Data brief on crystals of space group Cc that contain phosphorus: volume per atom and density

I ran PET-OMat-S calculations in UPET 0.3.1 on 12 crystals of space group Cc that contain phosphorus, and the table below collects their volume per atom and density. Unlike the other columns, the mean atomic mass follows from the formula alone.

```
crystal    volume per atom (Å³)  density (g/cm³)  mean atomic mass (u)
CdPbAsP                    29.5              6.0                106.38
CdSnAsP                    27.8              5.0                 84.25
In3AsP2                    27.5              4.8                 80.22
GaIn2AsP2                  25.4              4.8                 72.71
In5AsP3N                   24.6              5.1                 75.60
AlIn2P3                    24.3              4.0                 58.26
Ga3As2P                    22.8              4.7                 65.00
Ga3AsP2                    21.8              4.4                 57.67
Al3AsP2                    21.7              2.8                 36.30
Al2GaP3                    20.9              2.9                 36.10
Al3BP4                     18.3              2.4                 26.96
Ge2PNO                     17.1              4.0                 41.25
```

Crystals with a larger volume per atom mostly have a higher mean atomic mass as well, though not in every case. I note an exception in Al2GaP3 and Ge2PNO. The volume per atom is 20.9 Å³ for Al2GaP3 and 17.1 Å³ for Ge2PNO, and the mean atomic mass is 36.10 u and 41.25 u, so the mean atomic mass of Al2GaP3 is lower. I see a steady rise of the volume per atom in the series Al3AsP2 21.7 Å³, Ga3AsP2 21.8 Å³, In3AsP2 27.5 Å³, where one element moves down its group.